# Crystals of space group Pm-3m compared by Debye temperature and Young's modulus

Here we compare 8 crystals of space group Pm-3m by their Debye temperature and Young's modulus. All values come from calculations with MACE-MPA-0 in MACE.

| crystal | elastic Debye temperature (K) | Young's modulus (GPa) |
|---|---|---|
| Ba4Se3S | 226 | 60 |
| GaIn3As4 | 244 | 74 |
| Na4Cl3F | 320 | 38 |
| Sc3TlN | 434 | 186 |
| Sr3NiO4 | 458 | 150 |
| In4CN3 | 475 | 236 |
| YB6 | 578 | 137 |
| LaB6 | 720 | 267 |

- The Young's modulus ranges from 38 GPa for Na4Cl3F to 267 GPa for LaB6.
- When we move to crystals whose Debye temperature is higher, the Young's modulus mostly becomes higher too.
- Compare YB6 with Sc3TlN: the Debye temperature is 578 K for YB6 and 434 K for Sc3TlN, while the Young's modulus is 137 GPa and 186 GPa. So the crystal with the higher Debye temperature here has the lower Young's modulus.